# Crystals of space group Pnma: calculated band gap and density

For 13 crystals of space group Pnma, the band gap and density were computed with PBEsol. The program used was VASP. The table summarises the results.

| crystal | band gap (eV) | density (g/cm³) |
|---|---|---|
| Pt2Ge3 | 0.00 | 11.655 |
| HfMoC | 0.00 | 11.438 |
| HfCoP | 0.00 | 11.271 |
| Ni3C | 0.00 | 8.699 |
| TiNiGe | 0.00 | 7.343 |
| VCdO3 | 0.00 | 6.704 |
| YNi | 0.00 | 6.344 |
| WAsO5 | 0.00 | 5.266 |
| Al3Ni | 0.00 | 4.036 |
| SrCO3 | 4.35 | 3.838 |
| KNaSe | 2.05 | 2.834 |
| CaCl2 | 5.00 | 2.748 |
| Li2S | 3.75 | 1.813 |

In most cases, a crystal whose density is higher has a band gap that is smaller. Not every crystal fits this picture. For SrCO3 the density is 3.838 g/cm³, which is higher than the 2.834 g/cm³ of KNaSe, but for KNaSe the band gap is 2.05 eV, and that of SrCO3, 4.35 eV, is larger. The density ranges from 1.813 g/cm³ for Li2S to 11.655 g/cm³ for Pt2Ge3.